A comparison of transverse speed of sound, refractive index, bulk modulus and effective electron mass in crystals of space group P3m1

Using the unnamed code with PBEsol, the transverse speed of sound, refractive index, bulk modulus and effective electron mass were calculated for 7 crystals of space group P3m1, and the results are collected in the table below.

| crystal | transverse speed of sound (km/s) | long-wavelength refractive index | bulk modulus (GPa) | electron mass (mₑ) |
|---|---|---|---|---|
| Mg2ZnCdS4 | 2.4 | 2.3 | 62.2 | 0.2 |
| GaAlN2 | 4.9 | 2.3 | 195.3 | 0.2 |
| Rb2KNb3O9 | 2.6 | 2.3 | 112.9 | 0.8 |
| Rb2KTa3O9 | 2.7 | 2.3 | 157.1 | 0.4 |
| MgGePN | 3.4 | 2.8 | 81.6 | 0.3 |
| SiSnC2 | 4.6 | 2.9 | 170.0 | 0.4 |
| ScAgS2 | 2.2 | 3.0 | 80.0 | 0.8 |

There is a general tendency for the bulk modulus and the transverse speed of sound to rise together, so a higher bulk modulus usually comes with a higher transverse speed of sound. Rb2KNb3O9 and MgGePN go against this tendency. Rb2KNb3O9 has the higher bulk modulus of the two (112.9 GPa against 81.6 GPa), but its transverse speed of sound (2.6 km/s) is lower than that of MgGePN (3.4 km/s). Although the bulk modulus of MgGePN (81.6 GPa) is almost equal to that of ScAgS2 (80.0 GPa), the transverse speed of sound differs clearly: 3.4 km/s against 2.2 km/s. Looking at the transverse speed of sound, the two ends of the range are GaAlN2 with 4.9 km/s and ScAgS2 with 2.2 km/s.